This table lists the substitution energy and distance to the site's neighbours of 15 copper-doped crystals, which I calculated with PET-OMat-S in UPET.

```
crystal,crystal structure,defect,substitution energy (eV),mean distance to neighbours (Å)
MgZnO2,P3m1,"Cu-doped, cell of 32 atoms",2.5,2.012
MgZn2O3,P3m1,"Cu-doped, cell of 36 atoms",4.9,2.019
Sr2NCl,R-3m,"Cu-doped, cell of 28 atoms",2.9,2.135
Mg2ZnO3,P-3m1,"Cu-doped, cell of 24 atoms",2.2,2.165
Zr2HfTiO8,Pm,"Cu-doped, cell of 48 atoms",8.7,2.176
NbN,NiAs type,"Cu-doped, cell of 36 atoms",2.9,2.309
Zn6TeS5,P3m1,"Cu-doped, cell of 36 atoms",1.1,2.340
CoPdSi4,P4/mmm,"Cu-doped, cell of 24 atoms",1.2,2.456
Zn2CdSe3,P3m1,"Cu-doped, cell of 24 atoms",1.4,2.458
ZnCd2HgSe4,Cm,"Cu-doped, cell of 32 atoms",0.4,2.467
Al2Pt,I4/mmm,"Cu-doped, +1% biaxial strain in the (001) plane, cell of 24 atoms",2.2,2.539
TaCo3,Cu3Au type,"Cu-doped, cell of 32 atoms",0.4,2.594
MnPd,CsCl type,"Cu-doped, cell of 32 atoms",-0.1,2.695
CdSe,rock salt,"Cu-doped, cell of 32 atoms",1.2,2.724
Li3Ga2,R-3m,"Cu-doped, cell of 35 atoms",0.5,2.831
```

The substitution energy and the distance to the site's neighbours tend to run against each other: where the substitution energy is higher, the distance to the site's neighbours is mostly smaller. Against this tendency, the distance to the site's neighbours of Cu-doped Zr2HfTiO8 (2.176 Å) is larger than that of Cu-doped MgZnO2 (2.012 Å), although Cu-doped Zr2HfTiO8 has a higher substitution energy (8.7 eV against 2.5 eV). The 3 crystals that contain magnesium have a mean distance to the site's neighbours of 2.065 Å, the others one of 2.477 Å.

Defect energies in this data set refer to neutral defects, with atoms exchanged with the pure elements.